### Computed transverse speed of sound, lattice parameter a, elastic constant C11 and elastic constant C44 across a set of crystals of space group P3m1 that contain selenium

This table reports the transverse speed of sound, lattice parameter a, elastic constant C11 and elastic constant C44 of 9 crystals of space group P3m1 that contain selenium, calculated with PBEsol using VASP 6.6.1.

```
crystal      transverse speed of sound (km/s)   a (Å)  C11 (GPa)  C44 (GPa)
LiInSe2                                  1.59  4.1725         59       7.90
Hg4Te3Se                                 1.30  4.5418         62      11.39
BeCd5Te4Se2                              1.65  4.3771         65      13.38
Mg6TeSe3S2                               2.20  4.1923         70      12.10
Zn3CdTe2Se2                              1.89  4.1934         77      16.98
BeCd3Se2S2                               1.90  4.0277         78      15.12
GeSn2Te2Se                               2.06  4.2687         90      35.25
Zn4TeSeS2                                2.40  3.9598        107      23.44
Be3CdSeS3                                3.26  3.6139        128      32.33
```

There is a general tendency for the elastic constant C11 to be higher where the transverse speed of sound is higher. One deviation concerns Mg6TeSe3S2 and BeCd3Se2S2, where the transverse speed of sound is higher for Mg6TeSe3S2 (2.20 km/s, compared with 1.90 km/s for BeCd3Se2S2) but the elastic constant C11 of Mg6TeSe3S2 (70 GPa) is lower than that of BeCd3Se2S2 (78 GPa). Among these crystals, Be3CdSeS3 has the highest transverse speed of sound, 3.26 km/s, and Hg4Te3Se the lowest transverse speed of sound, 1.30 km/s.